The rows hold 11 crystals of space group I-42m. Their density and volume per atom are calculated values, obtained with PET-OMat-S in UPET 0.3.1. The mean atomic mass is not a calculated result. It follows from the formula.

\begin{tabular}{lrrr}
\hline
crystal & density (g/cm³) & mean atomic mass (u) & volume per atom (Å³) \\
\hline
Li2MnSiO4 & 3.1 & 20.11 & 10.8 \\
Mg2GaAgS4 & 3.3 & 44.31 & 22.6 \\
Ga3InP4 & 4.2 & 55.99 & 22.2 \\
Zn4TeSe2S & 5.0 & 72.39 & 24.1 \\
ZnGa2Te4 & 5.4 & 102.18 & 31.5 \\
CdAg2SnSe4 & 5.5 & 95.34 & 28.9 \\
CdCu2SnSe4 & 5.5 & 84.26 & 25.3 \\
AlGaIn2N4 & 5.9 & 47.80 & 13.5 \\
ScAgSn2O6 & 6.4 & 48.62 & 12.5 \\
CdAu2SnSe4 & 6.8 & 117.62 & 28.6 \\
NaHf2BiO6 & 8.5 & 68.49 & 13.4 \\
\hline
\end{tabular}

- Mean atomic mass and volume per atom go together, as a rule. A higher mean atomic mass mostly comes with a larger volume per atom.
- NaHf2BiO6 breaks the tendency. With 68.49 u, its mean atomic mass is higher than the 44.31 u of Mg2GaAgS4. Its volume per atom of 13.4 Å³ is smaller than the 22.6 Å³ of Mg2GaAgS4.
- Of the crystals, 3 contain oxygen. Their mean volume per atom is 12.2 Å³, against 24.6 Å³ for the others.